# Data on point defects in crystals that contain tantalum: distance to the site's neighbours and change in volume per atom

Listed here are 12 point defects in crystals that contain tantalum with their distance to the site's neighbours and change in volume per atom. All values were calculated with PBEsol in the unnamed plane-wave code.

| crystal | crystal structure | defect | mean distance to neighbours (Å) | change in volume (%) |
|---|---|---|---|---|
| TaInO4 | P2/c | 12.5% P | 2.515 | 12.5 |
| TaGaO4 | P2/c | Se-doped, cell of 24 atoms | 2.395 | 6.1 |
| Ta2Mo2CN | I-4m2 | Sb-doped, cell of 30 atoms | 2.374 | 1.8 |
| TaAlCo2 | Heusler | Hg-doped, cell of 32 atoms | 2.648 | 1.1 |
| Ti7TaC4 | R3m | Zr-doped, cell of 48 atoms | 2.228 | 0.9 |
| Ta2Ni | I4/mcm | Mn-doped, cell of 24 atoms | 2.568 | 0.1 |
| Ta2NiO6 | P4_2/mnm | 12.5% Cr | 1.992 | 0.0 |
| TaC | rock salt | Ti-doped, cell of 54 atoms | 2.203 | -0.3 |
| TaCr2 | cubic Laves | Mn-doped, cell of 24 atoms | 2.419 | -0.4 |
| TaNbC2 | Cm | Ti-doped, cell of 24 atoms | 2.200 | -0.8 |
| LuTa2InO8 | P2 | Sc-doped, cell of 48 atoms | 2.127 | -0.8 |
| TaSi4C5 | Imm2 | 12.5% P | 1.808 | -1.0 |

- Among these crystals, the largest distance to the site's neighbours belongs to Hg-doped TaAlCo2, at 2.648 Å, and the smallest to TaSi4C5 with 12.5% P, at 1.808 Å.
- On the whole, the change in volume per atom follows the distance to the site's neighbours, with a larger distance to the site's neighbours usually accompanied by a larger change in volume per atom.
- This does not hold for Mn-doped Ta2Ni and Se-doped TaGaO4. The distance to the site's neighbours of Mn-doped Ta2Ni is larger (2.568 Å against 2.395 Å), while its change in volume per atom is smaller (0.1 % against 6.1 %).
- With almost equal distance to the site's neighbours, 2.395 Å for Se-doped TaGaO4 and 2.419 Å for Mn-doped TaCr2, the two differ clearly in change in volume per atom: 6.1 % against -0.4 %.